Listed below are the Young's modulus, longitudinal speed of sound, density of states near the Fermi level and transverse speed of sound of 8 crystals that contain molybdenum. All values were calculated with LDA using SIESTA 5.4.2.

| crystal | structure | Young's modulus (GPa) | longitudinal speed of sound (km/s) | DOS within 0.2 eV of the Fermi level (states/eV per atom) | transverse speed of sound (km/s) |
|---|---|---|---|---|---|
| TiNbMo2 | C2/m | 174.90 | 5.892 | 1.06 | 2.7 |
| NiPtMo | Imm2 | 346.19 | 5.744 | 0.65 | 3.0 |
| NbMo | CsCl type | 244.84 | 6.179 | 0.55 | 3.1 |
| AlRu2Mo | Heusler | 267.89 | 6.489 | 0.88 | 3.2 |
| AlMo3 | Pm-3n | 335.47 | 6.909 | 0.42 | 3.9 |
| BaMoO3 | cubic perovskite | 291.53 | 7.090 | 0.36 | 3.9 |
| ZrMoN2 | P-6m2 | 365.60 | 7.733 | 0.56 | 4.1 |
| TiMoN2 | P-3m1 | 587.81 | 9.497 | 0.27 | 5.6 |

- The transverse speed of sound mostly decreases as the density of states near the Fermi level increases.
- ZrMoN2 does not follow this tendency. Compared with AlMo3, it has the higher density of states near the Fermi level (0.56 states/eV per atom against 0.42 states/eV per atom), but the higher transverse speed of sound (4.1 km/s against 3.9 km/s).
- The density of states near the Fermi level ranges from 0.27 states/eV per atom for TiMoN2 to 1.06 states/eV per atom for TiNbMo2.